# Table of Fermi velocities for crystals of space group R-3m

I calculated the Fermi velocities of 6 crystals of space group R-3m with revPBE, using Quantum ESPRESSO, and collected the results in the table below. I took the crystal structures as relaxed with PBEsol and did not relax them again. Note on the mean atomic mass: it is derived from the formula, not from the calculations.

```
crystal  mean atomic mass (u)  mean Fermi velocity (×10⁵ m/s)
Mn2NF                   35.72                           2.097
Fe2NF                   36.17                           2.298
NbCrN2                  43.23                           4.694
TaCrN2                  65.24                           5.119
Ga2TeS                  74.78                           9.414
InSn                   116.76                          13.345
```

If I rank the crystals by mean atomic mass and then by Fermi velocity, I get the same ranking both times. The Fermi velocity is highest for InSn, at 13.345 ×10⁵ m/s, and lowest for Mn2NF, at 2.097 ×10⁵ m/s.